Crystals of four elements: mean nearest-neighbour distance and formation energy

This table holds mean nearest-neighbour distance and formation energy of 17 crystals of four elements. None of it is measured. I calculated everything with PET-OMat-S in UPET 0.3.1. The mean atomic mass follows from the formula alone.

```
crystal,structure,mean nearest-neighbour distance (Å),mean atomic mass (u),formation energy (eV/atom)
In6Bi2Sb3P,Cm,2.7905,125.3,-0.054
GeBi2Te2S2,Imm2,2.6754,115.7,-0.127
ScTaGa2As2,F222,2.6974,85.9,-0.378
Co2Pd4SiGe2,Pm,2.3936,79.7,-0.391
Ga2In2As3P,P3m1,2.5178,78.1,-0.264
HfTaNb2N4,C2/m,2.1885,75.2,-1.191
AlGaSbAs,Pmm2,2.5587,73.3,-0.246
CdSnPN,P3m1,2.3404,69.0,0.318
Na4Zn3HgAs4,I-42m,2.7703,65.7,-0.336
Ga2In2AsN3,R3m,2.1122,60.8,-0.038
Mn2FeSnC,P4/mmm,2.0968,59.3,-0.042
Cs2LiYCl6,Fm-3m,2.8694,57.4,-2.315
InB2As2P,P3m1,2.1448,52.9,0.032
AlInCo6N2,P4/mmm,2.0431,52.3,-0.182
YScAlN3,Pmmm,2.1938,33.8,-1.459
MgMnZnN3,Cc,1.8640,31.1,-0.353
Mg4Si3GeN8,P1,1.8445,22.9,-1.078
```

- Where the mean nearest-neighbour distance is larger, the mean atomic mass is mostly higher as well.
- Compare Cs2LiYCl6 and Co2Pd4SiGe2. The mean nearest-neighbour distance of Cs2LiYCl6 is larger (2.8694 Å against 2.3936 Å), but its mean atomic mass, 57.4 u, is lower than that of Co2Pd4SiGe2, 79.7 u.
- Compare In6Bi2Sb3P and Na4Zn3HgAs4: mean nearest-neighbour distance 2.7905 Å and 2.7703 Å, nearly equal. Mean atomic mass 125.3 u and 65.7 u, clearly apart.